### Calculated minimum optical phonon frequency and mean nearest-neighbour distance for crystals of space group I-42m that contain antimony

The table lists 14 crystals of space group I-42m that contain antimony. For each one it gives the minimum optical phonon frequency and mean nearest-neighbour distance. All values were calculated with PBEsol in VASP 6.6.1.

```
crystal    min. optical phonon at Γ (cm⁻¹)  mean nearest-neighbour distance (Å)
B4Sb3As                              135.9                                2.155
Ga4Sb2AsP                             64.2                                2.466
KAg2SbTe4                            −32.2                                2.843
Al4SbAs2P                             84.3                                2.435
Ga4Sb3As                              55.6                                2.540
Ga4SbAs3                              65.9                                2.476
Cu3SbTe4                              47.7                                2.573
In4SbAs2P                             47.1                                2.609
B4Sb2AsP                             162.3                                2.070
In4SbP3                               53.1                                2.581
Ga3SbP4                               42.5                                2.389
Ga4SbAs2P                             69.0                                2.421
In4SbAs3                              44.3                                2.661
Al3InSb4                              52.3                                2.687
```

Crystals with a larger mean nearest-neighbour distance tend to have a lower minimum optical phonon frequency. Take Ga4Sb3As and Ga3SbP4. The mean nearest-neighbour distance of Ga4Sb3As is larger (2.540 Å vs. 2.389 Å), but its minimum optical phonon frequency is higher (55.6 cm⁻¹ vs. 42.5 cm⁻¹). This goes against the trend. Going down a group gives this series: Al4SbAs2P 2.435 Å, Ga4SbAs2P 2.421 Å, In4SbAs2P 2.609 Å. The mean nearest-neighbour distance shows no steady rise or fall. Of all crystals in the table, KAg2SbTe4 has the largest mean nearest-neighbour distance (2.843 Å). B4Sb2AsP has the smallest mean nearest-neighbour distance (2.070 Å).

Check the table for negative frequencies. Each one is an imaginary frequency. When you find one, the structure is not stable in this form.